**Formation energy and volume per atom for a set of crystals of space group C2/m**

The table below lists the formation energy and volume per atom of 14 crystals of space group C2/m, as calculated with PBE in VASP 6.6.1. The column giving the mean atomic mass follows from the formula and therefore carries no computational uncertainty.

```json
[
  {"crystal": "ZrHfW2S8", "mean atomic mass (u)": 74.5, "formation energy (eV/atom)": -0.959, "volume per atom (Å³)": 20.47},
  {"crystal": "CuAu3Sn4", "mean atomic mass (u)": 141.2, "formation energy (eV/atom)": -0.151, "volume per atom (Å³)": 22.70},
  {"crystal": "FeNiO2", "mean atomic mass (u)": 36.6, "formation energy (eV/atom)": -0.756, "volume per atom (Å³)": 9.57},
  {"crystal": "Si3GeC", "mean atomic mass (u)": 33.8, "formation energy (eV/atom)": 0.287, "volume per atom (Å³)": 16.32},
  {"crystal": "Li5TaS5", "mean atomic mass (u)": 34.2, "formation energy (eV/atom)": -1.173, "volume per atom (Å³)": 18.33},
  {"crystal": "Lu4TiSe4O4", "mean atomic mass (u)": 86.7, "formation energy (eV/atom)": -2.660, "volume per atom (Å³)": 18.28},
  {"crystal": "Ni3Sn2Sb2", "mean atomic mass (u)": 93.9, "formation energy (eV/atom)": -0.193, "volume per atom (Å³)": 18.66},
  {"crystal": "Fe4Ni8As5", "mean atomic mass (u)": 62.8, "formation energy (eV/atom)": -0.144, "volume per atom (Å³)": 12.45},
  {"crystal": "Pt2IrTe6", "mean atomic mass (u)": 149.8, "formation energy (eV/atom)": -0.374, "volume per atom (Å³)": 25.70},
  {"crystal": "NaCu3Ru2S6", "mean atomic mass (u)": 50.7, "formation energy (eV/atom)": -0.282, "volume per atom (Å³)": 20.04},
  {"crystal": "CoPdSn2Sb4", "mean atomic mass (u)": 111.2, "formation energy (eV/atom)": -0.174, "volume per atom (Å³)": 25.35},
  {"crystal": "Pt3Te2Se4", "mean atomic mass (u)": 128.5, "formation energy (eV/atom)": -0.377, "volume per atom (Å³)": 23.77},
  {"crystal": "KAg3Se2", "mean atomic mass (u)": 86.8, "formation energy (eV/atom)": -0.423, "volume per atom (Å³)": 24.89},
  {"crystal": "Pr2CrGa2", "mean atomic mass (u)": 94.7, "formation energy (eV/atom)": -0.293, "volume per atom (Å³)": 24.17}
]
```

Comparing the formation energy with the mean atomic mass across the table reveals no evident trend. Of the crystals listed, 3 contain selenium. Their formation energy averages -1.153 eV/atom, while the remaining crystals average -0.383 eV/atom.